Crystals that contain magnesium: transverse speed of sound and shear modulus

We calculated the transverse speed of sound and shear modulus of 7 crystals that contain magnesium. The method was MACE-MPA-0, and the program was MACE 0.3.16.

```
crystal             transverse speed of sound (km/s)  shear modulus (GPa)
MgZnO2 (Cmmm)                                   2.71                 29.0
MgZn3F8 (Immm)                                  3.10                 41.2
CaMg2Ni3H9 (P-3m1)                              3.31                 41.9
CaMgSiCO6 (R3)                                  3.36                 31.3
MgZnGe2O6 (Cm)                                  3.42                 55.7
MgGePN (P3m1)                                   3.48                 42.5
MgAl2N2 (R-3m)                                  4.85                 74.0
```

The transverse speed of sound of MgAl2N2 is the highest in this set, at 4.85 km/s. At the other end, MgZnO2 has a transverse speed of sound of 2.71 km/s. Sorting by shear modulus roughly sorts the crystals by transverse speed of sound as well. Where the shear modulus is higher, the transverse speed of sound is usually higher. Compare MgZn3F8 with CaMgSiCO6. The shear modulus is 41.2 GPa for MgZn3F8 and 31.3 GPa for CaMgSiCO6. The transverse speed of sound, however, is 3.10 km/s for MgZn3F8 and 3.36 km/s for CaMgSiCO6, so that of MgZn3F8 is lower.